**Calculated substitution energy, change in volume per atom and distance to the site's neighbours for point defects in crystals that contain silicon**

Each row is one of 11 point defects in crystals that contain silicon. The columns hold the substitution energy, change in volume per atom and distance to the site's neighbours. We calculated them in SevenNet with SevenNet-l3i5.

| crystal | crystal structure | defect | substitution energy (eV) | change in volume (%) | mean distance to neighbours (Å) |
|---|---|---|---|---|---|
| ZrSi2Ge2SnN8 | Pm | Al-doped, cell of 42 atoms | -1.67 | 0.20 | 1.895 |
| ScCuSi | P-62m | Hf-doped, cell of 27 atoms | 0.17 | -0.25 | 3.004 |
| SiO2 | R32 | Bi-doped, cell of 27 atoms | 6.88 | 3.95 | 2.162 |
| Ti3SiC2 | P6_3/mmc | In-doped, cell of 48 atoms | 0.98 | 1.51 | 2.823 |
| CoNi3Si2 | Pmc2_1 | Ge-doped, cell of 24 atoms | 0.79 | 1.17 | 2.449 |
| SiGe6 | R-3m | P-doped, cell of 42 atoms | 0.06 | -0.36 | 2.417 |
| VSi3C4 | P3m1 | N-doped, cell of 32 atoms | -1.20 | -0.22 | 1.933 |
| RuSi | P2_13 | Rh-doped, cell of 32 atoms | -0.43 | 0.12 | 2.740 |
| TiPt3Si4 | Pm | As-doped, cell of 32 atoms | 0.09 | 0.83 | 2.705 |
| ZrSiS | Cmme | P-doped, +1.6% biaxial strain in the (110) plane, cell of 24 atoms | 1.00 | 0.23 | 2.678 |
| ZnSiN2 | P3m1 | Sb-doped, +1.2% biaxial strain in the (0001) plane, cell of 36 atoms | 3.06 | 1.18 | 2.009 |

Bi-doped SiO2 has the highest substitution energy in the table, at 6.88 eV. Al-doped ZrSi2Ge2SnN8 has the lowest substitution energy, at -1.67 eV. Crystals with a larger change in volume per atom tend to have a higher substitution energy as well. Al-doped ZrSi2Ge2SnN8 and Hf-doped ScCuSi break the pattern. Al-doped ZrSi2Ge2SnN8 has the larger change in volume per atom, at 0.20 % against -0.25 %. Its substitution energy, -1.67 eV, is lower than the 0.17 eV of Hf-doped ScCuSi. Each defect is neutral. Its energy is counted for atoms exchanged with the pure elements.